Below are effective electron mass, band gap and effective hole mass for 12 crystals that contain arsenic. All numbers come from AM05 calculations run in SIESTA.

```json
[
  {"crystal": "Al2In3As5 (I-4m2)", "electron mass (mₑ)": 0.032, "band gap (eV)": 0.40, "hole mass (mₑ)": 0.082},
  {"crystal": "AlIn2As3 (Imm2)", "electron mass (mₑ)": 0.032, "band gap (eV)": 0.40, "hole mass (mₑ)": 0.077},
  {"crystal": "Li6AsP (P-6m2)", "electron mass (mₑ)": 0.292, "band gap (eV)": 0.60, "hole mass (mₑ)": 0.527},
  {"crystal": "CdSiAs2 (I-42d)", "electron mass (mₑ)": 0.051, "band gap (eV)": 0.62, "hole mass (mₑ)": 0.106},
  {"crystal": "Al3Ga3Sb2As4 (Cm)", "electron mass (mₑ)": 0.063, "band gap (eV)": 0.67, "hole mass (mₑ)": 0.132},
  {"crystal": "Al3Sb2As (I-4m2)", "electron mass (mₑ)": 0.125, "band gap (eV)": 0.97, "hole mass (mₑ)": 0.180},
  {"crystal": "Al5GaSb2As4 (P1)", "electron mass (mₑ)": 0.099, "band gap (eV)": 1.05, "hole mass (mₑ)": 0.188},
  {"crystal": "Al4AsP3 (Amm2)", "electron mass (mₑ)": 0.304, "band gap (eV)": 1.26, "hole mass (mₑ)": 0.298},
  {"crystal": "RbMg4As2P (P4/mmm)", "electron mass (mₑ)": 0.360, "band gap (eV)": 1.31, "hole mass (mₑ)": 0.719},
  {"crystal": "Al3As2P (P3m1)", "electron mass (mₑ)": 0.323, "band gap (eV)": 1.39, "hole mass (mₑ)": 0.267},
  {"crystal": "AlGa2AsP2 (P3m1)", "electron mass (mₑ)": 0.126, "band gap (eV)": 1.48, "hole mass (mₑ)": 0.222},
  {"crystal": "Ca3AsCl3 (Pm-3m)", "electron mass (mₑ)": 0.419, "band gap (eV)": 1.83, "hole mass (mₑ)": 0.381}
]
```

Sorting by band gap puts the crystals roughly, but not strictly, in order of rising effective electron mass. Compare Al5GaSb2As4 with Li6AsP. The band gap of Al5GaSb2As4 is 1.05 eV, that of Li6AsP 0.60 eV, and yet the effective electron mass of Al5GaSb2As4 (0.099 mₑ) is smaller than that of Li6AsP (0.292 mₑ).